Ionisation energy, minimum direct gap and electron affinity of films that contain selenium

We calculated the ionisation energy, minimum direct gap and electron affinity of 14 films that contain selenium with LDA. The runs were done in SIESTA. The table shows the results. Before these calculations, the structures were relaxed with PBE.

```
crystal              crystal structure                     film  ionisation energy (eV)  minimum direct gap (eV)  electron affinity (eV)
AlInCu2Se4(11-20)                P-3m1                    5.9 Å                    5.67                     1.15                    4.65
Zn4SeS3(010)                        Cm                    9.8 Å                    6.21                     2.28                    3.93
Mg4Te3Se(010)                       Cm                    6.8 Å                    5.92                     2.61                    3.36
SnPbSeS(11-20)                     R3m                   12.8 Å                    4.69                     0.89                    3.81
NaBiSe2(001)                     Fd-3m                    9.1 Å                    5.06                     1.52                    3.83
Cd2HgTe2Se(010)                   Imm2                    9.2 Å                    5.42                     1.03                    4.39
Zn2TeSe(11-20)                       –   8 Å, Te at the surface                    5.82                     2.25                    3.57
Zn3Cd2SeS4(11-20)                  R3m                    4.0 Å                    6.36                     2.62                    3.74
SnPbTeSe(11-20)                    R3m                    4.5 Å                    4.86                     1.28                    3.73
Pb2SeS(11-20)                     R-3m                    8.6 Å                    4.82                     1.25                    3.65
Y2Al2SeO5(11-20)                     –  11 Å, Se at the surface                    7.07                     2.57                    4.51
Zn2Hg3Te3Se2(11-20)                R3m                    4.5 Å                    5.59                     1.87                    3.73
Cd2SeS(11-20)                     P3m1                    8.6 Å                    6.23                     1.71                    4.52
Zn3Se2S(11-20)                    P3m1                    6.0 Å                    6.12                     2.22                    3.90
```

The ionisation energy and the minimum direct gap tend to rise together. A higher ionisation energy mostly goes with a larger minimum direct gap. Compare AlInCu2Se4(11-20) and NaBiSe2(001). AlInCu2Se4(11-20) has a higher ionisation energy, 5.67 eV against 5.06 eV. Yet its minimum direct gap is smaller, 1.15 eV against 1.52 eV.

The minimum direct gap ranges from 0.89 eV for SnPbSeS(11-20) to 2.62 eV for Zn3Cd2SeS4(11-20). AlInCu2Se4(11-20) and Zn2Hg3Te3Se2(11-20) are close in ionisation energy (5.67 eV and 5.59 eV). They are far apart in minimum direct gap (1.15 eV and 1.87 eV). Among the crystals, 3 contain lead. On average, their minimum direct gap is 1.14 eV. The remaining crystals average 1.98 eV.